Table of defect formation energy and gap between filled and empty levels for tellurium vacancies

The table lists the defect formation energy and gap between filled and empty levels of 12 tellurium vacancies, calculated with PBEsol in VASP.

| crystal | crystal structure | defect | defect formation energy (eV) | gap between filled and empty levels (eV) |
|---|---|---|---|---|
| HgTe | wurtzite | Te vacancy, cell of 35 atoms | 1.76 | 0.1 |
| InSb3Te6 | – | Te vacancy (site 1 of 6), sheet, cell of 19 atoms | 1.16 | 0.0 |
| Mg3ZnTe2S2 | Cmm2 | Te vacancy, cell of 31 atoms | 2.95 | 1.5 |
| Mg2CdHgTe4 | Cm | Te vacancy (next to 2 Cd and 2 Mg), cell of 31 atoms | 2.78 | 1.2 |
| HgCdTe2 | P3m1 | Te vacancy (next to 1 Cd and 3 Hg), cell of 35 atoms | 2.13 | 0.3 |
| CdTe | zinc blende | Te vacancy, cell of 31 atoms | 2.57 | 1.1 |
| Bi3SbTe3Se3 | – | Te vacancy (next to 5 Bi and 1 Sb), sheet, cell of 19 atoms | 1.74 | 0.0 |
| ScGeBiTe4 | – | Te vacancy (next to 3 Ge and 3 Sc), sheet, cell of 27 atoms | 2.51 | 0.7 |
| Sc4Te3Se3 | C2 | Te vacancy (site 1 of 2), cell of 29 atoms | 1.83 | 0.1 |
| Te | P3_121 | Te vacancy, cell of 26 atoms | 0.95 | 0.0 |
| Zn3Te2Se | I-4m2 | Te vacancy, cell of 29 atoms | 2.90 | 1.3 |
| Cd3TeSe2 | P3m1 | Te vacancy (site 2 of 2), cell of 35 atoms | 2.19 | 0.4 |

Compared pair by pair, the crystal whose gap between filled and empty levels is larger usually has the higher defect formation energy too. The defect formation energy is highest for the Te vacancy in Mg3ZnTe2S2, at 2.95 eV, and lowest for the Te vacancy in Te, at 0.95 eV. All defects here are neutral, and their energies are for atoms exchanged with the pure elements.